So far I have finished 16 crystals of the WC type. The table shows their volume per atom, lattice parameter c and Fermi velocity, all calculated with LDA in SIESTA.

```
crystal  volume per atom (Å³)  c (Å)  mean Fermi velocity (×10⁵ m/s)
TiSe                     16.4  3.362                           2.165
TiS                      14.1  3.175                           2.265
TiAl                     15.8  4.593                           3.026
ZrHf                     21.2  5.020                           3.035
VSe                      15.0  3.235                           3.045
CrN                       7.7  2.558                           3.605
ZrCu                     16.4  4.428                           3.694
TaCu                     14.4  4.500                           5.097
IrRu                     13.5  4.275                           5.677
IrMo                     14.3  4.408                           5.907
AgMo                     15.6  4.839                           5.990
MoN                       9.8  2.816                           6.427
WP                       14.1  3.177                           6.996
GeS                      19.1  3.506                           7.340
WN                        9.9  2.865                           7.390
InP                      20.9  3.396                           8.983
```

On the whole, a larger volume per atom is mostly found in the crystals whose lattice parameter c is larger. I note an exception in TaCu compared with InP: its lattice parameter c is larger (4.500 Å versus 3.396 Å), while its volume per atom is smaller (14.4 Å³ versus 20.9 Å³). The volume per atom grows steadily along CrN 7.7 Å³, MoN 9.8 Å³, WN 9.9 Å³, where one element is replaced by the next one down its group.